## Calculated lattice parameter b and mean nearest-neighbour distance of crystals of space group Pmn2_1 that contain tin

For 7 crystals of space group Pmn2_1 that contain tin I ran PBE calculations in the unnamed code. The table shows the resulting lattice parameter b and mean nearest-neighbour distance.

```
crystal     b (Å)  mean nearest-neighbour distance (Å)
CoAgSnSb    8.744                                 2.65
HfTiNi2Sn2  8.533                                 2.58
Ag8SnSe6    7.929                                 2.61
SnPbCl4     7.929                                 2.77
Si2SnC      7.408                                 2.09
Cu2HgSnS4   6.817                                 2.37
SrSn2PbO6   5.822                                 2.18
```

I see a tendency for a larger lattice parameter b to come with a larger mean nearest-neighbour distance, with a few entries that don't follow it. I'd point to HfTiNi2Sn2 and SnPbCl4 as one exception. The lattice parameter b is 8.533 Å for HfTiNi2Sn2 and 7.929 Å for SnPbCl4, while the mean nearest-neighbour distance is 2.58 Å for HfTiNi2Sn2 and 2.77 Å for SnPbCl4, so the mean nearest-neighbour distance of HfTiNi2Sn2 is smaller despite its larger lattice parameter b. CoAgSnSb has the largest lattice parameter b in the table at 8.744 Å, and SrSn2PbO6 has the smallest lattice parameter b at 5.822 Å.